Longitudinal speed of sound, shear modulus and Debye temperature of crystals that contain germanium

Calculations with GFN1-xTB in tblite provided the longitudinal speed of sound, shear modulus and Debye temperature of the 11 crystals that contain germanium in the table.

| crystal | structure | longitudinal speed of sound (km/s) | shear modulus (GPa) | elastic Debye temperature (K) |
|---|---|---|---|---|
| Si4GeC5 | R3m | 10.2 | 129.6 | 884.81 |
| Si6GeSn | R3m | 6.4 | 36.9 | 395.02 |
| Si3Ge2SnC2 | P3m1 | 5.8 | 38.7 | 380.55 |
| Si2Ge5C | P-42m | 5.6 | 37.7 | 357.86 |
| Si7GeSn4 | Cm | 5.2 | 27.9 | 297.92 |
| Ge3C | Cm | 5.1 | 40.0 | 350.32 |
| Si2Ge3Sn3 | Fmm2 | 4.6 | 25.2 | 253.53 |
| Si3Ge4Sn3 | R3m | 4.5 | 24.1 | 255.45 |
| SiGe8Sn3 | P31m | 4.4 | 25.8 | 252.11 |
| Ge5Sn2C | R3m | 4.3 | 23.5 | 241.83 |
| Ge7Sn5 | R3 | 4.2 | 23.3 | 226.39 |

For most pairs of crystals in the table, the one with the higher Debye temperature also has the higher shear modulus. An exception is Si6GeSn: its Debye temperature is higher than that of Ge3C (395.02 K against 350.32 K), yet its shear modulus is lower (36.9 GPa against 40.0 GPa). The 8 crystals that contain tin have a mean shear modulus of 28.2 GPa, compared with 69.1 GPa for the others. Of the crystals in the table, Si4GeC5 has the highest shear modulus (129.6 GPa) and Ge7Sn5 the lowest shear modulus (23.3 GPa).